Calculations with rSCAN in VASP gave the maximum atomic spin moments of 9 crystals of space group Pmm2, which the table reports. Structural relaxation was done in advance, with PBEsol. The mean atomic mass requires no calculation. It is fixed by the formula.

| crystal | mean atomic mass (u) | max. spin moment of an atom (μB) |
|---|---|---|
| CoRu3 | 90.54 | 1.169 |
| Ti2TaVO8 | 37.97 | 1.454 |
| Co3Cu3Sn2 | 75.61 | 1.489 |
| Co3Cu2AgSn2 | 81.15 | 1.819 |
| AlCoCu4Ag2 | 69.48 | 1.953 |
| Zr2HfVN4 | 58.49 | 1.984 |
| MnFeCo2Ni4 | 57.93 | 3.382 |
| NaLiMn2O4 | 25.48 | 3.703 |
| LiMn2InO4 | 36.95 | 4.504 |

The maximum atomic spin moment ranges from 1.169 μB for CoRu3 to 4.504 μB for LiMn2InO4. As a tendency, the crystals with the higher mean atomic masses have the smaller maximum atomic spin moments. Compared with Ti2TaVO8, AlCoCu4Ag2 has a higher mean atomic mass (69.48 u against 37.97 u) but a maximum atomic spin moment that is larger (1.953 μB against 1.454 μB). This pair runs against the tendency.

Calculations of this kind do not show whether all of these crystals can be made. Some exist only on paper.